We consider here 16 films that contain antimony, whose electron affinity and ionisation energy were computed with LDA in SIESTA and are listed in the table that follows. Before these calculations, the structures were relaxed using PBE.

```
crystal            crystal structure    film  electron affinity (eV)  ionisation energy (eV)
BaMg2Sb2(10-11)                P-3m1   7.4 Å                    3.43                     4.4
SrTiNi2Sb2(11-20)                R3m   8.6 Å                    3.45                     3.6
Al4GaSb5(11-20)                  R3m   4.4 Å                    3.71                     5.1
Al2SbP(010)                       Cm   4.1 Å                    3.76                     5.5
In5Sb2As3(100)                  Imm2   4.5 Å                    3.84                     5.1
GaIn2Sb2As(11-20)               P3m1   4.5 Å                    3.86                     5.1
AlIn2Sb3(100)                  I-4m2   4.6 Å                    3.87                     5.0
AlGa2Sb3(100)                   Imm2   4.4 Å                    3.90                     5.0
Ga2SbAs(11-20)                   R3m   4.2 Å                    3.93                     5.2
AlGa2SbAs2(010)                   Cm   8.4 Å                    4.09                     5.0
Al2Ga3Sb2As3(100)              I-4m2   8.4 Å                    4.17                     4.9
GaIn2SbAs2(11-20)               P3m1   8.8 Å                    4.19                     5.0
Al6SbAs4P(010)                    Cm  12.3 Å                    4.42                     5.3
Ga3SbAs2(010)                   Imm2  18.8 Å                    4.43                     4.7
Ga3InSb4(11-20)                  R3m   6.7 Å                    4.57                     4.7
Ga5SbAs2P2(11-20)                R3m   6.1 Å                    4.88                     5.2
```

No crystal in the table exceeds Ga5SbAs2P2(11-20) in electron affinity (4.88 eV), and none falls below BaMg2Sb2(10-11) (3.43 eV). Within this table, the ionisation energy and the electron affinity show no clear relation to one another.